The longitudinal speed of sound, shear modulus and mean nearest-neighbour distance of 14 crystals of space group Cm that contain silicon were calculated with PET-MAD-S 1.6 in UPET and are gathered in the table that follows.

| crystal | longitudinal speed of sound (km/s) | shear modulus (GPa) | mean nearest-neighbour distance (Å) |
|---|---|---|---|
| Ti2TaNbSi8 | 6.865 | 96 | 2.4945 |
| Si7Ge3Sn3C | 5.686 | 47 | 2.2912 |
| W3MoSi7Ge | 6.721 | 171 | 2.5920 |
| Cd2Cu4Si2TeSe7 | 3.877 | 19 | 2.3900 |
| SiGe2Sn3 | 4.120 | 27 | 2.5407 |
| Si3PbC4 | 7.738 | 126 | 1.9295 |
| Si4Ge4PbC | 5.348 | 48 | 2.2467 |
| Si4Ge4SnC | 5.951 | 55 | 2.2353 |
| Ba3SrSi4N8 | 5.380 | 34 | 1.9825 |
| NbW2SiGe5 | 5.789 | 139 | 2.6753 |
| Si12Ge3Sn | 6.675 | 49 | 2.3758 |
| HfSi3Ge2N8 | 8.770 | 178 | 1.8674 |
| W4Si5Ge3 | 6.071 | 158 | 2.6065 |
| Cu4SiGeTe6 | 3.825 | 23 | 2.5498 |

At 178 GPa, the shear modulus of HfSi3Ge2N8 is the highest listed, whereas that of Cd2Cu4Si2TeSe7, at 19 GPa, is the lowest. As a rule, though with exceptions, a crystal whose longitudinal speed of sound is higher also has a higher shear modulus. Not every pair follows it, however. For Ti2TaNbSi8 the longitudinal speed of sound is 6.865 km/s and for W4Si5Ge3 it is 6.071 km/s, so Ti2TaNbSi8 has the higher longitudinal speed of sound, but its shear modulus of 96 GPa is lower than the 158 GPa found for W4Si5Ge3. Si12Ge3Sn and NbW2SiGe5 likewise run against the tendency, since Si12Ge3Sn combines the higher longitudinal speed of sound of the two, 6.675 km/s versus 5.789 km/s, with a shear modulus of 49 GPa that is lower than the 139 GPa found for NbW2SiGe5. The crystals W3MoSi7Ge and Si12Ge3Sn have nearly the same longitudinal speed of sound, 6.721 km/s and 6.675 km/s, but their shear modulus differs clearly, at 171 GPa and 49 GPa.